# Computed band gaps for a set of crystals that contain boron

Table 1 gives calculated values of band gaps for 11 crystals that contain boron. The calculations used revTPSS and were run in VASP. All calculations start from structures that had been relaxed with rev-vdW-DF2. The column of mean atomic masses is derived from the formulas, not from the calculations.

<table>
<tr><th>crystal</th><th>structure</th><th>band gap (eV)</th><th>mean atomic mass (u)</th></tr>
<tr><td>InBAsN</td><td>P3m1</td><td>0.00</td><td>53.6</td></tr>
<tr><td>Al4B2Sb3N3</td><td>P3m1</td><td>0.00</td><td>44.7</td></tr>
<tr><td>InBPN</td><td>P3m1</td><td>0.00</td><td>42.7</td></tr>
<tr><td>AlBN2</td><td>Pmma</td><td>2.35</td><td>16.5</td></tr>
<tr><td>AlB2N3</td><td>Cmcm</td><td>2.66</td><td>15.1</td></tr>
<tr><td>AlB3P4</td><td>Pmm2</td><td>0.82</td><td>22.9</td></tr>
<tr><td>Al4B2P3N3</td><td>P3m1</td><td>0.00</td><td>22.0</td></tr>
<tr><td>AlB3As4</td><td>Pmm2</td><td>0.78</td><td>44.9</td></tr>
<tr><td>AlB3N4</td><td>Pmm2</td><td>2.58</td><td>14.4</td></tr>
<tr><td>AlB5N6</td><td>Amm2</td><td>2.43</td><td>13.8</td></tr>
<tr><td>AlBPN</td><td>P3m1</td><td>0.00</td><td>20.7</td></tr>
</table>

Crystals with a larger band gap tend to have a lower mean atomic mass. A counterexample is found in AlB3As4 and Al4B2P3N3. With 0.78 eV against 0.00 eV, AlB3As4 has the larger band gap. With 44.9 u against 22.0 u, its mean atomic mass is still higher than that of Al4B2P3N3.